Net spin moment per atom and degree of spin polarisation near the Fermi level of crystals of three elements

The net spin moment per atom and degree of spin polarisation near the Fermi level of 15 crystals of three elements, calculated at the PBEsol level with GPAW 26.7.0, are listed in the table. The geometries used here were obtained from an earlier relaxation with rev-vdW-DF2. Unlike the other quantities, the mean atomic mass is fixed by the chemical formula and requires no calculation.

| crystal | structure | net moment per atom (μB) | mean atomic mass (u) | degree of spin polarisation (%) |
|---|---|---|---|---|
| MnZnO2 | P4mm | 0.94 | 38 | 18.9 |
| CdNiO4 | Amm2 | 0.03 | 39 | 9.9 |
| MnFeSe2 | P-4m2 | 0.81 | 67 | 7.9 |
| NbCrTe4 | P2/m | 0.39 | 109 | 6.9 |
| CrTeSe | P3m1 | 0.78 | 86 | 55.4 |
| Fe2AsCl | P4mm | 1.16 | 56 | 26.6 |
| VSn2Se6 | P-3m1 | 0.13 | 85 | 67.5 |
| NiHgO4 | Amm2 | 0.03 | 54 | 11.5 |
| VTeSe | P-6m2 | 0.25 | 86 | 25.1 |
| CrSeS | P3m1 | 0.70 | 54 | 75.8 |
| ReSnSe4 | P2/m | 0.12 | 103 | 17.0 |
| MnBiO3 | cubic perovskite | 0.74 | 62 | 23.1 |
| VPt2Se6 | P-3m1 | 0.14 | 102 | 67.5 |
| PtReTe4 | P2/m | 0.10 | 149 | 9.9 |
| MnTeS | P-6m2 | 0.40 | 72 | 58.1 |

The net spin moments per atom are not ordered in any evident manner by the degrees of spin polarisation near the Fermi level. The 3 crystals that contain vanadium show a mean degree of spin polarisation near the Fermi level of 53.4 %, compared with 26.8 % for the remaining ones. The upper end of the degree of spin polarisation near the Fermi level range is occupied by CrSeS (75.8 %) and the lower end by NbCrTe4 (6.9 %).